**Maximum atomic spin moment, volume per atom and density across crystals of space group P3m1**

For 9 crystals of space group P3m1, we calculated the maximum atomic spin moment, volume per atom and density. The calculations used PBEsol and were carried out in GPAW 26.7.0.

```
crystal,max. spin moment of an atom (μB),volume per atom (Å³),density (g/cm³)
TiAlCo8Mo2,0.84,11.686,8.7
MnCdTe2,4.16,32.040,5.5
VAlC2,0.24,10.482,4.0
ZrHfVSe6,1.70,22.173,6.6
Fe6Si3SnPb2,1.24,15.099,8.7
CoCuAgIr,1.78,13.387,13.1
Mn2Cd4Se3S3,4.20,25.078,4.9
Co3NiSiSn,0.63,11.870,8.9
Co4PtRu2Si2Ge2,1.13,12.926,9.7
```

The volume per atom spans a range from 10.482 Å³ for VAlC2 to 32.040 Å³ for MnCdTe2. The volume per atom and the maximum atomic spin moment mostly move together. A larger volume per atom usually comes with a larger maximum atomic spin moment. MnCdTe2 and Mn2Cd4Se3S3 go against this tendency. MnCdTe2 has the larger volume per atom, 32.040 Å³ against 25.078 Å³. Yet its maximum atomic spin moment is smaller, 4.16 μB against 4.20 μB.